For 15 cadmium-doped crystals, the change in volume per atom and substitution energy were calculated with PET-OMat-S in UPET. The results are given in the following table.

| crystal | crystal structure | defect | change in volume (%) | substitution energy (eV) |
|---|---|---|---|---|
| Al2NiAgRu | I4mm | Cd-doped, cell of 25 atoms | 0.9 | −0.033 |
| Ag3Sn | Pmmn | Cd-doped, cell of 32 atoms | 0.9 | 0.073 |
| InCuSe2 | I-42d | Cd-doped, cell of 32 atoms | −0.3 | 0.129 |
| AlIn2Sb3 | I-4m2 | Cd-doped, cell of 30 atoms | 1.0 | 0.291 |
| Sn4As3 | R-3m | Cd-doped, cell of 28 atoms | −1.3 | 0.306 |
| GaAlSb2 | Cm | Cd-doped, −1.5% biaxial strain in the (11-20) plane, cell of 32 atoms | 0.6 | 0.504 |
| InAs | zinc blende | Cd-doped, cell of 32 atoms | −0.3 | 0.568 |
| ZnAlGaSe4 | I-4 | Cd-doped, cell of 35 atoms | 1.0 | 0.817 |
| Bi | R-3m | Cd-doped, cell of 32 atoms | −0.5 | 0.874 |
| Ga2S3 | P6_1 | Cd-doped, cell of 30 atoms | 1.9 | 1.073 |
| Al3As2P | Cm | Cd-doped, cell of 36 atoms | 1.3 | 1.277 |
| ThIr | Cmcm | Cd-doped, cell of 24 atoms | 2.0 | 1.945 |
| GaN | zinc blende | Cd-doped, cell of 32 atoms | 2.5 | 3.180 |
| ScAlO3 | R3c | Cd-doped, cell of 40 atoms | 5.2 | 6.662 |
| Al2GaInO6 | P-3m1 | Cd-doped, cell of 40 atoms | 4.0 | 6.900 |

The largest change in volume per atom in the table belongs to Cd-doped ScAlO3 (5.2 %). The smallest belongs to Cd-doped Sn4As3 (−1.3 %). As a rule, though not without exceptions, the crystals with the larger change in volume per atom are also those with the higher substitution energy. One exception is Cd-doped AlIn2Sb3, compared with Cd-doped Bi. Although the change in volume per atom of Cd-doped AlIn2Sb3 is larger (1.0 % against −0.5 %), its substitution energy (0.291 eV) is lower than that of Cd-doped Bi (0.874 eV).

Defect energies are stated for neutral defects, with atoms exchanged with the pure elements.